I calculated the density of states near the Fermi level and defect formation energy of 11 point defects in crystals that contain tungsten with r2SCAN, using VASP, and put the results in the table below.

\begin{tabular}{lrrrr}
\hline
crystal & crystal structure & defect & DOS within 0.4 eV of the Fermi level (states/eV per atom) & defect formation energy (eV) \\
\hline
WMo3Si4Ge4 & P4mm & Ge vacancy (next to 5 Ge, 4 Mo and 1 W), cell of 23 atoms & 0.37 & 1.7 \\
Ti3WC4 & R-3m & W-on-Ti antisite (site 2 of 2), cell of 32 atoms & 0.30 & 1.6 \\
NbWTe4 & – & Te vacancy (next to 1 Nb and 2 W), sheet, cell of 35 atoms & 0.43 & 2.3 \\
IrWO4 & I4\_1md & Ir-on-W antisite, cell of 24 atoms & 0.36 & 2.6 \\
Zr2W2C3 & R3m & C vacancy (site 1 of 3), cell of 27 atoms & 0.37 & 1.9 \\
TaW7N8 & Pm & W vacancy (site 2 of 7), cell of 31 atoms & 0.38 & -2.9 \\
WMo3Si8 & C2/m & Si vacancy (site 4 of 4), cell of 35 atoms & 0.32 & 3.0 \\
NbW2Mo2C5 & P3m1 & W-on-Nb antisite, cell of 40 atoms & 0.28 & 0.1 \\
TiIr2WO8 & Cmm2 & Ir vacancy (site 2 of 2), cell of 23 atoms & 0.38 & 0.8 \\
WP2 & C2/m & P vacancy (8-fold site), cell of 35 atoms & 0.36 & 2.1 \\
VW2N3 & Amm2 & W vacancy (site 1 of 2), cell of 29 atoms & 0.31 & -2.7 \\
\hline
\end{tabular}

The Si vacancy in WMo3Si8 has the highest defect formation energy in the table at 3.0 eV, and the W vacancy in TaW7N8 has the lowest defect formation energy at −2.9 eV. The density of states near the Fermi level tells you little about the defect formation energy in this table. I don't see a consistent pattern.